Density and volume per atom for a set of crystals that contain scandium

For 9 crystals that contain scandium, the density and volume per atom were calculated with rMS-RPBEl, using VASP, and are collected in the table below. Unlike the other columns, the mean atomic mass comes from the formula alone and was not calculated.

```
crystal    structure  density (g/cm³)  mean atomic mass (u)  volume per atom (Å³)
Lu3ScSb4       Pm-3m            7.981                 132.1                  27.5
Sc3InN         Pm-3m            4.834                  52.7                  18.1
Sc2C           Fd-3m            3.116                  34.0                  18.1
ScInCu2      Heusler            7.298                  71.7                  16.3
Sr2ScRuO6      Fm-3m            5.243                  41.7                  13.2
Sc2ZrN3        P-3m1            5.232                  37.2                  11.8
Sc2HfN3        P-3m1            7.407                  51.7                  11.6
Sc2TiN3        P-3m1            4.576                  30.0                  10.9
ScBN2           P3m1            3.320                  20.9                  10.5
```

Of the crystals in the table, Lu3ScSb4 has the highest density (7.981 g/cm³) and Sc2C has the lowest density (3.116 g/cm³). Crystals with a higher density tend to have a higher mean atomic mass as well, though not without exception. An exception can be seen in Sr2ScRuO6 and Sc3InN. With a density of 5.243 g/cm³ against 4.834 g/cm³, Sr2ScRuO6 has the higher density, and still its mean atomic mass is lower: 41.7 u against 52.7 u for Sc3InN. With a volume per atom of 18.1 Å³, the atoms of Sc3InN are spread more widely than those of Sr2ScRuO6 at 13.2 Å³. This is why Sc3InN is the less dense of the two even though its atoms are heavier. Going down the group in the series Sc2TiN3 4.576 g/cm³, Sc2ZrN3 5.232 g/cm³, Sc2HfN3 7.407 g/cm³, the density rises without interruption.